Calculated entropy at 298 K, basal-plane lattice thermal conductivity at 300 K and longitudinal speed of sound of crystals of space group R3m

Values of entropy at 298 K, basal-plane lattice thermal conductivity at 300 K and longitudinal speed of sound are given for 12 crystals of space group R3m. All were calculated with PBEsol in VASP. Calculations of this kind do not show whether all of these crystals can be made. Some exist only on paper.

\begin{tabular}{lrrr}
\hline
crystal & entropy at 298 K (J/(K·mol of atoms)) & basal-plane lattice thermal conductivity at 300 K (W/(m K)) & longitudinal speed of sound (km/s) \\
\hline
Al4AsP3 & 22.59 & 52.81 & 7.22 \\
Zn2TeS & 35.51 & 9.78 & 4.33 \\
GeTe & 44.50 & 4.20 & 3.73 \\
GaAl3As4 & 28.79 & 40.88 & 5.54 \\
BaTiO3 & 21.49 & 5.69 & 5.68 \\
ZnCdSeS & 36.70 & 10.65 & 4.19 \\
Cd2TeS & 42.05 & 4.67 & 3.55 \\
AlBAsN & 13.94 & 156.80 & 8.27 \\
MgZnSeS & 31.36 & 15.23 & 4.91 \\
Si3Ge & 22.26 & 73.03 & 7.28 \\
Si3Sn & 25.31 & 49.34 & 6.07 \\
MgZnO2 & 18.43 & 47.77 & 6.68 \\
\hline
\end{tabular}

Where the basal-plane lattice thermal conductivity at 300 K is higher, the longitudinal speed of sound is mostly higher as well. The tendency does not hold in every case. Compare ZnCdSeS and BaTiO3: the former has the higher basal-plane lattice thermal conductivity at 300 K (10.65 W/(m K) against 5.69 W/(m K)), but its longitudinal speed of sound is lower (4.19 km/s against 5.68 km/s). Splitting the table into the 3 crystals that contain aluminium and the rest gives a mean basal-plane lattice thermal conductivity at 300 K of 83.50 W/(m K) for the first group and 24.48 W/(m K) for the second.